Computed minimum direct gap, volume per atom and elastic constant C44 for a set of crystals of two elements

VASP 6.6.1 calculations at the r2SCAN level supplied the minimum direct gap, volume per atom and elastic constant C44 of the 13 crystals of two elements collected here.

```
crystal             minimum direct gap (eV)  volume per atom (Å³)  C44 (GPa)
SiC (R-3m)                            2.120                10.941     132.41
CaO (rock salt)                       4.591                13.879      78.35
BeSe (zinc blende)                    5.018                17.245      70.07
Si7Sn (I-42m)                         0.817                21.678      72.83
CaH2 (rutile)                         3.299                15.726      23.83
PtAs2 (Pa-3)                          1.111                18.080      80.03
YF3 (ReO3 type)                       8.402                20.581       9.57
AlN (zinc blende)                     4.898                10.411     199.14
YBr3 (ReO3 type)                      4.133                43.034       7.44
PbF2 (fluorite)                       5.075                17.285      23.56
SiO2 (P3_221)                         6.877                12.658      59.43
BeO (rock salt)                       9.625                 5.952     324.31
GeS2 (I-42d)                          3.183                24.255      28.76
```

Across the table, elastic constants C44 run from 7.44 GPa for YBr3 to 324.31 GPa for BeO. Crystals with a larger volume per atom tend to have a lower elastic constant C44.

One pair that goes against it is Si7Sn and CaH2. Although Si7Sn has the larger volume per atom, 21.678 Å³ compared with 15.726 Å³, its elastic constant C44 of 72.83 GPa is higher than the 23.83 GPa of CaH2. Among the 3 crystals that contain oxygen, the mean elastic constant C44 is 154.03 GPa, compared with 64.76 GPa among the others.